Computed bulk moduli across crystals of two elements

Below are 14 crystals of two elements with their bulk moduli, as calculated in the unnamed plane-wave code with r2SCAN. Unlike the other columns, the mean atomic mass needs no calculation beyond the formula.

| crystal | structure | bulk modulus (GPa) | mean atomic mass (u) |
|---|---|---|---|
| MoPt | Pmma | 295 | 145.52 |
| Nb3Ir | Pm-3n | 233 | 117.73 |
| HgO | P3_221 | 34 | 108.29 |
| MnPd | CsCl type | 140 | 80.68 |
| CdS | Fm-3m | 82 | 72.23 |
| Co3Ga | P6_3/mmc | 161 | 61.63 |
| Ge3Si | I4/mmm | 62 | 61.49 |
| TaO3 | Pm-3m | 203 | 57.24 |
| SiNi2 | P6_3/mmc | 225 | 48.49 |
| LaH2 | fluorite | 64 | 46.98 |
| NbAl3 | I4/mmm | 136 | 43.46 |
| ScSi | Cmcm | 107 | 36.52 |
| BeF2 | P3_121 | 24 | 15.67 |
| BC5 | I-4m2 | 392 | 11.81 |

The highest bulk modulus in the table belongs to BC5 (392 GPa), the lowest bulk modulus to BeF2 (24 GPa). The bulk modulus and the mean atomic mass show no obvious trend against each other in this set.